For 9 crystals of space group P-6m2 that contain sulfur, the minimum direct gaps were computed at the r2SCAN level in GPAW and are listed here. Structure relaxation had been done in advance, with PBE+D3(BJ). We did not compute the mean atomic mass. It was obtained from the chemical formula.

| crystal | minimum direct gap (eV) | mean atomic mass (u) |
|---|---|---|
| MoSeS | 0.9 | 69.0 |
| Al2SeS | 2.8 | 41.2 |
| MoSnS4 | 1.2 | 57.1 |
| GaS | 2.1 | 50.9 |
| WSeS | 1.1 | 98.3 |
| W2Se3S | 1.1 | 106.1 |
| GaInS2 | 1.5 | 62.2 |
| W3MoSe4S4 | 0.7 | 91.0 |
| WMoS4 | 1.6 | 68.0 |

At the top of the range for minimum direct gap was Al2SeS with 2.8 eV. At the bottom was W3MoSe4S4 with 0.7 eV. There was a general trend in the table for the minimum direct gap to be smaller when the mean atomic mass was higher. The trend did not hold for W2Se3S and W3MoSe4S4: W2Se3S had the higher mean atomic mass (106.1 u, against 91.0 u for W3MoSe4S4), but its minimum direct gap, 1.1 eV, was larger than that of W3MoSe4S4, 0.7 eV. We saw the same kind of deviation for WMoS4 and MoSnS4. Here WMoS4 showed the higher mean atomic mass (68.0 u, compared with 57.1 u for MoSnS4), but the minimum direct gap computed for WMoS4, 1.6 eV, was larger than the 1.2 eV computed for MoSnS4. The mean minimum direct gap was 1.1 eV among the 4 crystals that contain molybdenum and 1.7 eV among the rest.